# Calculated band gap and formation energy for crystals of space group R-3c

Calculated with PBE in GPAW: band gap and formation energy of 9 crystals of space group R-3c.

| crystal | band gap (eV) | formation energy (eV/atom) |
|---|---|---|
| ScBO3 | 4.18 | -3.014 |
| Cs6I4O | 1.89 | -1.510 |
| Na3CuO2 | 1.68 | -1.069 |
| Na3AgO2 | 1.84 | -0.950 |
| AlInSe3 | 0.00 | -0.516 |
| GaInSe3 | 0.00 | -0.325 |
| NbAl5 | 0.00 | -0.245 |
| Al5Mo | 0.00 | -0.236 |
| Al5Cu | 0.00 | 0.013 |

Of all entries, Al5Cu shows the highest formation energy (0.013 eV/atom) and ScBO3 the lowest (-3.014 eV/atom). Crystals with a larger band gap mostly have a lower formation energy. Against the trend, Na3AgO2 has a larger band gap than Na3CuO2, 1.84 eV against 1.68 eV, and a formation energy that is higher, -0.950 eV/atom against -1.069 eV/atom. With PBE, calculated band gaps tend to come out below measured values.